Calculated surface energy and mean nearest-neighbour distance in films with (100) faces

The table lists surface energy and mean nearest-neighbour distance for 17 films with (100) faces. All values were calculated with PET-MAD-S 1.6 in UPET.

```
crystal	crystal structure	film	surface energy (J/m²)	mean nearest-neighbour distance (Å)
Na2MgCl4(100)	Pbam	13.7 Å	0.38	2.56
MgCuSe2(100)	Pmn2_1	8.0 Å	0.42	2.38
SnPb2Se3(100)	Immm	10.7 Å	0.46	2.92
LiAgF2(100)	Pmn2_1	4.7 Å	0.48	1.93
YTeF(100)	P4/nmm	12.2 Å	0.51	2.55
GaIn2As3(100)	I-4m2	6.3 Å	0.64	2.55
Li9Al4(100)	P-1	13.0 Å	0.99	2.69
ZrTiN2(100)	C2/m	13.3 Å	1.33	2.14
Zr2HfN3(100)	C2/m	20.6 Å	1.39	2.23
PdPtSi2(100)	Pmn2_1	7.1 Å	1.54	2.38
Al2Pt(100)	I4/mcm	6.1 Å	1.65	2.49
TaReSi4(100)	C2/m	15.8 Å	1.71	2.57
HfTi2(100)	C2/m	9.7 Å	1.87	2.79
TaPd8(100)	I4/mmm	4.1 Å	1.94	2.65
NbNi3(100)	Pmmn	8.4 Å	2.44	2.50
Ta2AsP(100)	Imm2	5.0 Å	2.61	2.47
NbW(100)	Cmmm	8.0 Å	3.31	2.69
```

At 3.31 J/m², NbW(100) has the highest surface energy in the table. At the other end stands Na2MgCl4(100), with 0.38 J/m². Sorting the table by the surface energy does not bring the mean nearest-neighbour distances into any clear order. Averaged over the 3 crystals that contain tantalum, the surface energy is 2.09 J/m². Averaged over the others, it is 1.24 J/m².